# Calculated bulk modulus and elastic constant C33 for crystals of three elements

Below are the bulk modulus and elastic constant C33 of 9 crystals of three elements. All values were calculated with PET-OMAD-S using UPET.

| crystal | bulk modulus (GPa) | C33 (GPa) |
|---|---|---|
| ZrMoN2 (P4/mmm) | 287.57 | 619.27 |
| HfNbC2 (I4_1/amd) | 252.62 | 557.56 |
| SnSiO4 (I4_1/amd) | 202.20 | 430.62 |
| Ta2NbP3 (P-6m2) | 189.77 | 388.28 |
| TaNbC2 (R3m) | 219.52 | 321.60 |
| CaRu2Ge2 (I4/mmm) | 108.83 | 151.68 |
| BeSnP2 (I-42d) | 75.94 | 119.23 |
| MgZn2Se3 (P3m1) | 55.69 | 99.91 |
| SrWSe4 (I4_1/a) | 32.46 | 40.00 |

Of the crystals in the table, ZrMoN2 has the highest elastic constant C33, at 619.27 GPa, and SrWSe4 the lowest, at 40.00 GPa. As a rough rule here, the higher the bulk modulus, the higher the elastic constant C33. The trend does not hold for TaNbC2 compared with SnSiO4. With 219.52 GPa against 202.20 GPa, TaNbC2 has the higher bulk modulus, but its elastic constant C33 of 321.60 GPa is lower than that of SnSiO4, which is 430.62 GPa. The 3 crystals that contain niobium have a mean elastic constant C33 of 422.48 GPa, compared with 243.45 GPa for the rest.